Films that contain arsenic: calculated surface energy, band gap and mean nearest-neighbour distance

The table below lists the surface energy, band gap and mean nearest-neighbour distance of 14 films that contain arsenic. All values were calculated with PBE in GPAW.

```
crystal          crystal structure    film  surface energy (J/m²)  band gap (eV)  mean nearest-neighbour distance (Å)
Lu2Al2InAs(010)               Amm2   8.4 Å                    0.6          0.000                                2.767
Sc2AlAs3(001)                 Immm  17.2 Å                    1.1          0.000                                2.647
InAs(11-20)               wurtzite   8.7 Å                    0.4          1.005                                2.645
TaAsP(100)                    C2/m  12.0 Å                    1.5          0.000                                2.567
In2AsP(001)                  P2_13  11.1 Å                    0.4          0.511                                2.563
GaInAs2(11-20)                 R3m   6.3 Å                    0.5          0.457                                2.533
Al2SbAs(11-20)                 R3m  12.7 Å                    0.6          0.756                                2.526
TaNbAsP(010)                    Pc   9.6 Å                    1.9          0.000                                2.515
Ga5Sb2As3(010)                  Cm   4.2 Å                    0.4          1.245                                2.489
Al2GaSbAs2(010)                 Cm   4.2 Å                    0.5          1.718                                2.470
Al2InAs2P(100)                Imm2   6.1 Å                    0.7          0.450                                2.463
RuAs2(100)                    Pnnm   8.2 Å                    1.9          0.000                                2.416
LiBeAs(100)                 P4/nmm   7.5 Å                    0.6          1.304                                2.357
Mg2As2O7(110)                 C2/m  15.5 Å                    0.4          3.133                                1.776
```

In most cases, a larger band gap goes together with a lower surface energy. A comparison of LiBeAs(100) with In2AsP(001) runs against this tendency: LiBeAs(100) has a larger band gap (1.304 eV against 0.511 eV), and yet its surface energy, 0.6 J/m², is higher than the 0.4 J/m² of In2AsP(001).